# A look at electron affinity, ionisation energy and minimum direct gap in films with (10-10) faces

Here are 7 films with (10-10) faces with their electron affinity, ionisation energy and minimum direct gap. Every value comes from a PBEsol calculation run in VASP.

```json
[
  {"crystal": "Ca2HN(10-10)", "crystal structure": "P-3m1", "film": "9.0 Å", "electron affinity (eV)": 1.218, "ionisation energy (eV)": 2.500, "minimum direct gap (eV)": 1.28},
  {"crystal": "Sr2MgH6(10-10)", "crystal structure": "–", "film": "9 Å, H at the surface", "electron affinity (eV)": 1.239, "ionisation energy (eV)": 2.776, "minimum direct gap (eV)": 1.54},
  {"crystal": "SiSn(10-10)", "crystal structure": "P-3m1", "film": "11.0 Å, H-capped", "electron affinity (eV)": 3.795, "ionisation energy (eV)": 4.457, "minimum direct gap (eV)": 0.74},
  {"crystal": "AlGa3In2As6(10-10)", "crystal structure": "P31m", "film": "18.4 Å", "electron affinity (eV)": 4.191, "ionisation energy (eV)": 4.872, "minimum direct gap (eV)": 0.68},
  {"crystal": "LiSbTe2(10-10)", "crystal structure": "P-3m1", "film": "14.8 Å", "electron affinity (eV)": 4.167, "ionisation energy (eV)": 4.963, "minimum direct gap (eV)": 0.97},
  {"crystal": "TiSiC2(10-10)", "crystal structure": "P6_3mc", "film": "5.6 Å", "electron affinity (eV)": 4.277, "ionisation energy (eV)": 5.256, "minimum direct gap (eV)": 0.99},
  {"crystal": "HgSe(10-10)", "crystal structure": "wurtzite", "film": "3.8 Å", "electron affinity (eV)": 4.455, "ionisation energy (eV)": 5.295, "minimum direct gap (eV)": 0.84}
]
```

There is a clear tendency here for a higher ionisation energy to come with a larger electron affinity. LiSbTe2(10-10) and AlGa3In2As6(10-10) go against this trend. LiSbTe2(10-10) has the higher ionisation energy (4.963 eV against 4.872 eV), yet its electron affinity is smaller, at 4.167 eV against 4.191 eV. Of all the crystals here, HgSe(10-10) has the highest ionisation energy (5.295 eV) and Ca2HN(10-10) the lowest (2.500 eV).